The table lists the maximum shift of a host atom and gap between filled and empty levels of 7 point defects in crystals that contain fluorine. All values were calculated with r2SCAN+rVV10 in the unnamed plane-wave code.

```
crystal   crystal structure                               defect  max. shift of a host atom (Å)  gap between filled and empty levels (eV)
Cs2SiF6               Fm-3m    Cu interstitial, cell of 37 atoms                          0.009                                       1.0
LaOF                   R-3m    Cu interstitial, cell of 25 atoms                          0.080                                       0.5
MnNiF6                  R-3  Mn-on-Ni antisite, cell of 32 atoms                          0.034                                       0.4
Tl2SiF6               Fm-3m         Tl vacancy, cell of 35 atoms                          0.284                                       0.2
PdAs2F12                P-1         As vacancy, cell of 29 atoms                          1.079                                       0.1
BaAlGeF              P4/nmm    Ba interstitial, cell of 33 atoms                          1.800                                       0.0
CdPbPF               P4/nmm   Pb-on-P antisite, cell of 32 atoms                          0.129                                       0.0
```

Crystals with a larger maximum shift of a host atom tend to have a smaller gap between filled and empty levels. Compare the As vacancy in PdAs2F12 and the Pb-on-P antisite in CdPbPF. The maximum shift of a host atom is 1.079 Å for the As vacancy in PdAs2F12 and 0.129 Å for the Pb-on-P antisite in CdPbPF, so the As vacancy in PdAs2F12 has the larger maximum shift of a host atom. Still, its gap between filled and empty levels of 0.1 eV is larger than the 0.0 eV of the Pb-on-P antisite in CdPbPF.